This table covers 10 crystals of space group Pm that contain phosphorus. It shows lattice parameter b, volume per atom, density and formation energy. These were computed with PBEsol, using SIESTA.

| crystal | b (Å) | volume per atom (Å³) | density (g/cm³) | formation energy (eV/atom) |
|---|---|---|---|---|
| AlIn5SbAs4P | 4.293 | 28.2 | 5.16 | -0.2030 |
| AlGa2In5P8 | 4.060 | 23.7 | 4.32 | -0.2666 |
| GaInP2 | 4.020 | 23.1 | 4.43 | -0.2702 |
| AlGa4In3P8 | 3.983 | 22.4 | 4.16 | -0.3208 |
| AlGa2InP4 | 3.950 | 21.8 | 3.85 | -0.3651 |
| AlGa3As3P | 3.989 | 22.4 | 4.55 | -0.3746 |
| Al2GaInP4 | 3.936 | 21.7 | 3.46 | -0.4197 |
| GaAlP2 | 3.880 | 20.6 | 3.20 | -0.4793 |
| ScAl4Ga2InP8 | 3.932 | 21.8 | 3.12 | -0.4989 |
| Al5InP4N2 | 3.690 | 17.7 | 3.14 | -0.5917 |

Lattice parameter b and volume per atom tend to go together. Where the lattice parameter b is larger, the volume per atom is usually larger too. Compare Al2GaInP4 with ScAl4Ga2InP8. Al2GaInP4 has the larger lattice parameter b: 3.936 Å against 3.932 Å. Its volume per atom is smaller, though: 21.7 Å³ against 21.8 Å³. The largest lattice parameter b in the table belongs to AlIn5SbAs4P. The smallest belongs to Al5InP4N2.